Point defects in crystals that contain indium: calculated change in volume per atom and distance to the site's neighbours

This table gives the change in volume per atom and distance to the site's neighbours for 20 point defects in crystals that contain indium. The values come from calculations with r2SCAN, done in the unnamed plane-wave code.

| crystal | crystal structure | defect | change in volume (%) | mean distance to neighbours (Å) |
|---|---|---|---|---|
| InP | wurtzite | 25% Sb | 8.531 | 2.7585 |
| GaInCuAgSe4 | I-4 | Cd-doped, cell of 32 atoms | 3.253 | 2.6541 |
| InAgS2 | Pna2_1 | Br-doped, cell of 32 atoms | 2.662 | 2.9003 |
| Ga3InO6 | Cm | F-doped, cell of 30 atoms | 2.136 | 2.1216 |
| ScInCdO4 | R3m | Pb-doped, cell of 28 atoms | 2.056 | 2.3527 |
| In2NiAu | C2/m | 16.7% Pt | 1.458 | 2.7860 |
| Ti3In | P6_3/mmc | Zr-doped, cell of 24 atoms | 1.405 | 2.9894 |
| In2S3 | R-3c | Y-doped, cell of 30 atoms | 1.226 | 2.7206 |
| AlIn2As3 | P3m1 | Se-doped, cell of 48 atoms | 0.882 | 2.7371 |
| YScInN3 | P3m1 | Ca-doped, cell of 36 atoms | -0.061 | 2.4239 |
| Ga2InSbAs2 | Imm2 | 25% Si, −1% biaxial strain in the (001) plane | -0.127 | 2.4604 |
| MgIn7 | Fm-3m | Al-doped, cell of 32 atoms | -0.164 | 3.2763 |
| InSb | wurtzite | 4.17% Cd | -0.334 | 2.8086 |
| InRh | CsCl type | 6.25% Ni | -0.352 | 2.7471 |
| GaIn3Te4 | P-1 | Si-doped, cell of 32 atoms | -1.023 | 2.9777 |
| Ga3InS6 | R3 | Zn-doped, cell of 40 atoms | -1.121 | 2.5506 |
| AlGaIn2O6 | P-6m2 | Zn-doped, cell of 30 atoms | -1.497 | 2.1071 |
| InAs | zinc blende | 25% Nb | -1.523 | 2.5732 |
| InCu7O4 | C2/m | N-doped, cell of 24 atoms | -1.786 | 1.8126 |
| LiIn3 | Cu3Au type | Zn-doped, cell of 32 atoms | -1.930 | 3.0968 |

Knowing the distance to the site's neighbours of a crystal here says little about its change in volume per atom. InP with 25% Sb and InSb with 4.17% Cd are close in distance to the site's neighbours (2.7585 Å, 2.8086 Å). They differ clearly in change in volume per atom (8.531 %, -0.334 %). Among the crystals, 4 contain oxygen. Their mean distance to the site's neighbours is 2.0985 Å, against 2.7788 Å for the rest.